This memo covers 6 point defects in crystals that contain nitrogen. Their defect formation energy and maximum atomic spin moment were calculated with Quantum ESPRESSO 7.5 using PBEsol, and the results are tabulated below.

| crystal | crystal structure | defect | defect formation energy (eV) | max. spin moment of an atom (μB) |
|---|---|---|---|---|
| CrMoN2 | P6_3/mmc | Cr vacancy, cell of 31 atoms | 0.465 | 0.83 |
| SiGe5N8 | Pm | Ge vacancy (site 3 of 5), cell of 27 atoms | 9.352 | 0.78 |
| GaInN2 | P3m1 | In vacancy (site 2 of 3), cell of 35 atoms | 6.227 | 0.52 |
| ScInN2 | P3m1 | In vacancy, cell of 35 atoms | 6.720 | 0.51 |
| Si3N4 | P31c | N interstitial, cell of 29 atoms | 7.027 | 0.23 |
| Li12WMoN8 | P-4m2 | N vacancy (next to 6 Li and 1 Mo), cell of 43 atoms | 3.717 | 0.18 |

For defect formation energy, the extremes are the Ge vacancy in SiGe5N8 at 9.352 eV and the Cr vacancy in CrMoN2 at 0.465 eV, the former being the highest and the latter the lowest in the table. The defect formation energy shows no clear dependence on the maximum atomic spin moment in these results. Only neutral defects are considered. Their energies assume exchange of atoms with the pure elements.